### Change in volume per atom, distance to the site's neighbours and gap between filled and empty levels of carbon-doped crystals that contain germanium

Using GPAW 26.7.0, the change in volume per atom, distance to the site's neighbours and gap between filled and empty levels of the 6 carbon-doped crystals that contain germanium collected in this table were computed with LDA.

| crystal | crystal structure | defect | change in volume (%) | mean distance to neighbours (Å) | gap between filled and empty levels (eV) |
|---|---|---|---|---|---|
| Si5GeN8 | Pm | C-doped, cell of 42 atoms | 1.0 | 1.8024 | 0.5 |
| Si9Ge3N16 | P1 | C-doped, cell of 28 atoms | 1.5 | 1.8201 | 0.5 |
| Ge3N4 | P31c | C-doped, cell of 28 atoms | 0.7 | 1.8947 | 0.7 |
| SiGe | P3m1 | C-doped, cell of 36 atoms | -3.6 | 1.9761 | 0.0 |
| MgGeN2 | Pna2_1 | C-doped, cell of 32 atoms | 1.0 | 2.0243 | 0.4 |
| Ge5SnN8 | R-3m | C-doped, cell of 28 atoms | 0.9 | 2.0316 | 0.0 |

There is a general tendency for the gap between filled and empty levels to be smaller where the distance to the site's neighbours is larger. An exception is C-doped Ge3N4: its distance to the site's neighbours (1.8947 Å) is larger than that of C-doped Si5GeN8 (1.8024 Å), yet its gap between filled and empty levels, 0.7 eV, is larger than that of C-doped Si5GeN8 (0.5 eV). Close agreement in distance to the site's neighbours between C-doped MgGeN2 (2.0243 Å) and C-doped Ge5SnN8 (2.0316 Å) is not matched by their gap between filled and empty levels, which is 0.4 eV and 0.0 eV.